Results for crystals of space group P-43m: longitudinal speed of sound, estimated Vickers hardness and formation energy

For 11 crystals of space group P-43m I computed the longitudinal speed of sound, estimated Vickers hardness and formation energy with r2SCAN in the unnamed plane-wave code. The table gives the results.

```
crystal   longitudinal speed of sound (km/s)  estimated Vickers hardness (GPa)  formation energy (eV/atom)
GaIn3Sb4                                 3.6                                 4                       -0.23
Ge5C3                                    7.0                                16                        0.57
GeSn4C3                                  5.4                                10                        0.76
In4AsP3                                  4.7                                 5                       -0.38
SiSn3C4                                  7.0                                16                        0.50
Ge3Sn5                                   4.1                                 5                        0.04
Al4PN3                                   9.9                                15                       -1.10
In4PN3                                   5.3                                 7                       -0.02
Ge7C                                     5.5                                 9                        0.30
AlIn3N4                                  6.3                                10                       -0.43
Ga3InN4                                  6.9                                14                       -0.46
```

Taking the 4 crystals that contain carbon separately, I get a mean estimated Vickers hardness of 13 GPa. The other crystals average 9 GPa. Most crystals with a higher estimated Vickers hardness also have a higher longitudinal speed of sound. Ge5C3 and Al4PN3 go against this. Ge5C3 has the higher estimated Vickers hardness of the two (16 GPa against 15 GPa), but its longitudinal speed of sound of 7.0 km/s is lower than the 9.9 km/s of Al4PN3.